For 14 crystals of space group P3_221 I calculated the formation energies with PBE in VASP. The results are in the table that follows. I derived the mean atomic mass from each formula. It is not an output of the calculations.

| crystal | formation energy (eV/atom) | mean atomic mass (u) |
|---|---|---|
| AlNO4 | -0.97 | 17.5 |
| SiO2 | -2.80 | 20.0 |
| AlPO4 | -2.66 | 20.3 |
| AlAsO4 | -1.98 | 27.7 |
| InNO4 | -0.50 | 32.1 |
| GeO2 | -1.61 | 34.9 |
| AlSbO4 | -1.90 | 35.5 |
| AlBiO4 | -1.51 | 50.0 |
| SnO2 | -1.33 | 50.2 |
| DyCo2As2 | -0.60 | 86.0 |
| TmNi2As2 | -0.58 | 87.2 |
| TbCoIrP2 | -0.95 | 94.4 |
| CdTe | -0.35 | 120.0 |
| HgSe | -0.17 | 139.8 |

- Sorting the table by formation energy puts most crystals in a similar order by mean atomic mass, so a higher formation energy usually means a higher mean atomic mass.
- One exception is AlNO4: its formation energy is higher than that of AlSbO4 (-0.97 eV/atom against -1.90 eV/atom), yet its mean atomic mass is lower (17.5 u against 35.5 u).
- Along the series SiO2 -2.80 eV/atom, GeO2 -1.61 eV/atom, SnO2 -1.33 eV/atom, only one element changes, moving down its group, and the formation energy rises at every step.